For this report, 19 crystals of two elements were studied. Their density, volume per atom and Fermi velocity, as calculated with rev-vdW-DF2 in VASP, are shown in the table. It should be said that the mean atomic mass is taken from the formula and not from the calculations.

\begin{tabular}{lrrrr}
\hline
crystal & density (g/cm³) & mean atomic mass (u) & volume per atom (Å³) & mean Fermi velocity (×10⁵ m/s) \\
\hline
HS (rock salt) & 2.85 & 16.53 & 9.635 & 8.59 \\
BeAl (WC type) & 2.33 & 18.00 & 12.821 & 11.36 \\
NiO2 (Fmmm) & 3.99 & 30.23 & 12.566 & 1.92 \\
Ca2N (R-3m) & 2.23 & 31.39 & 23.404 & 4.52 \\
NiB (Cmcm) & 7.21 & 34.75 & 8.004 & 4.43 \\
VS2 (CdI2 type) & 3.82 & 38.35 & 16.666 & 3.16 \\
CuF (I4/mmm) & 5.75 & 41.27 & 11.923 & 1.84 \\
FeCl2 (R-3m) & 3.44 & 42.25 & 20.399 & 1.50 \\
CuCl2 (R-3m) & 3.78 & 44.82 & 19.663 & 1.51 \\
MoN (rock salt) & 9.04 & 54.98 & 10.101 & 6.03 \\
ReO3 (ReO3 type) & 7.17 & 58.55 & 13.555 & 8.29 \\
CdO (rock salt) & 7.99 & 64.20 & 13.342 & 2.21 \\
CoGe (CsCl type) & 8.77 & 65.78 & 12.455 & 3.25 \\
TaO2 (CdI2 type) & 9.35 & 70.98 & 12.606 & 3.16 \\
SrGa2 (P6/mmm) & 4.93 & 75.69 & 25.515 & 5.47 \\
MnTe2 (CdI2 type) & 6.84 & 103.38 & 25.096 & 3.83 \\
ZnAu (CsCl type) & 13.75 & 131.18 & 15.836 & 14.60 \\
NbW (CsCl type) & 13.73 & 138.37 & 16.736 & 8.24 \\
BiI (zinc blende) & 5.32 & 167.94 & 52.428 & 3.50 \\
\hline
\end{tabular}

The density ranges from 2.23 g/cm³ for Ca2N up to 13.75 g/cm³ for ZnAu. Crystals with a higher density mostly have a higher mean atomic mass as well, although this is a tendency and not a strict rule. MoN and BiI go against this tendency. MoN has the higher density of the two (9.04 g/cm³ against 5.32 g/cm³), but its mean atomic mass (54.98 u) is lower than that of BiI (167.94 u). The heavier atoms of BiI would on their own raise the density, but they take up more room, at 52.428 Å³ per atom against 10.101 Å³ for MoN. As density is the mean atomic mass divided by the volume per atom, this is why BiI ends up the less dense of the two.